This table collects calculated electron affinity, ionisation energy and band gap for 12 films with (100) faces, obtained with PBE+D3 in GPAW 26.7.0. The calculations used crystal structures that had been relaxed beforehand with PBE.

| crystal | crystal structure | film | electron affinity (eV) | ionisation energy (eV) | band gap (eV) |
|---|---|---|---|---|---|
| CdSnO3(100) | C2/m | 17.4 Å | 6.1 | 6.85 | 0.77 |
| ZnSnO3(100) | C2/m | 10.4 Å | 5.1 | 6.75 | 1.61 |
| Ga2O3(100) | C2/m | 6.1 Å | 5.0 | 7.06 | 2.03 |
| Ga3As2P(100) | Imm2 | 6.0 Å | 4.8 | 5.16 | 0.40 |
| Ga4In2AsP4N(100) | – | 8 Å, N at the surface | 4.2 | 5.19 | 0.97 |
| InCuSe2(100) | Pmn2_1 | 6.2 Å | 4.1 | 4.79 | 0.67 |
| SiO2(100) | rutile | 6.4 Å | 4.1 | 8.71 | 4.61 |
| Ga4In2SbAsP4(100) | – | 8 Å, Sb at the surface | 3.8 | 4.98 | 1.16 |
| CaCdF4(100) | Pmmn | 3.9 Å | 3.4 | 7.45 | 4.07 |
| BAsO4(100) | I-4 | 6.9 Å | 3.3 | 6.60 | 3.32 |
| MgH2(100) | rutile | 13.5 Å | 2.7 | 6.11 | 3.39 |
| BeO(100) | P4_2/mnm | 7.0 Å | 1.2 | 6.88 | 5.70 |

The ionisation energy ranges from 4.79 eV for InCuSe2(100) to 8.71 eV for SiO2(100). Crystals with a larger band gap mostly have a higher ionisation energy as well. MgH2(100) goes against this tendency: its band gap is larger than that of CdSnO3(100) (3.39 eV against 0.77 eV), yet its ionisation energy is lower (6.11 eV against 6.85 eV). On average, the ionisation energy is 4.99 eV for the 3 crystals that contain indium and 6.84 eV for the rest.